I calculated the band gaps of 10 crystals with the wurtzite structure with LDA in SIESTA 5.4.2, and the results are in the table below. The crystal structures were relaxed beforehand with a different method, PBE. The mean atomic mass column does not come from the calculations but from the chemical formula.

| crystal | band gap (eV) | mean atomic mass (u) |
|---|---|---|
| AlSb | 0.939 | 74 |
| ZnTe | 1.069 | 96 |
| AlP | 1.825 | 29 |
| NbN | 0.000 | 53 |
| InAs | 0.000 | 95 |
| InSb | 0.000 | 118 |
| ZnSe | 1.147 | 72 |
| GeC | 2.295 | 42 |
| MgO | 3.243 | 20 |
| GaSb | 0.000 | 96 |

Crystals with a larger band gap mostly have a lower mean atomic mass. ZnTe and NbN go against this. The band gap of ZnTe is larger (1.069 eV against 0.000 eV), but its mean atomic mass is higher than that of NbN (96 u against 53 u). On average, the band gap is 0.313 eV for the 3 crystals that contain antimony and 1.368 eV for the remaining ones. Keep in mind that LDA usually gives band gaps that are smaller than those found in measurements.